Values of gap between filled and empty levels and defect formation energy are given for 14 point defects in crystals that contain titanium. All were calculated with PBE in VASP.

| crystal | crystal structure | defect | gap between filled and empty levels (eV) | defect formation energy (eV) |
|---|---|---|---|---|
| TiSi2O6 | C2 | Si-on-Ti antisite, cell of 36 atoms | 4.09 | 0.869 |
| ZrHf2TiO8 | Cm | Ti-on-Hf antisite (site 1 of 2), cell of 36 atoms | 2.76 | 1.600 |
| HfTiO4 | P-42_1m | O interstitial, cell of 25 atoms | 2.57 | 1.433 |
| TiSiC2 | R3m | C-on-Si antisite, cell of 28 atoms | 1.11 | 4.349 |
| Ba2TiPbO6 | P4mm | O vacancy (6-fold site), cell of 39 atoms | 1.06 | 1.942 |
| TiSi3O8 | C2/m | O vacancy (site 3 of 3), cell of 35 atoms | 0.73 | 5.866 |
| Ti2MnNiO6 | R3 | Mn-on-Ni antisite, cell of 40 atoms | 0.37 | -1.645 |
| ZrHfTi2O8 | I-4 | Ti vacancy (site 2 of 2), cell of 23 atoms | 0.22 | 14.607 |
| TiNiSn | half-Heusler | Ni vacancy, cell of 23 atoms | 0.16 | 2.158 |
| BaTiO3 | R3m | Ba vacancy, −1.6% biaxial strain in the (0001) plane, cell of 34 atoms | 0.00 | 8.339 |
| ZrTi2Pb3O9 | Pmm2 | Zr-on-Pb antisite (site 1 of 2), cell of 30 atoms | 0.00 | -2.230 |
| HfTiPb2O6 | I4mm | H interstitial, cell of 31 atoms | 0.00 | 1.351 |
| Mg2ZrTiS6 | R3 | Mg vacancy (site 2 of 2), cell of 39 atoms | 0.00 | 4.718 |
| TiPtSi | I-4m2 | Si vacancy, −0.8% biaxial strain in the (001) plane, cell of 23 atoms | 0.00 | 3.756 |

The data give no consistent trend of defect formation energy with gap between filled and empty levels.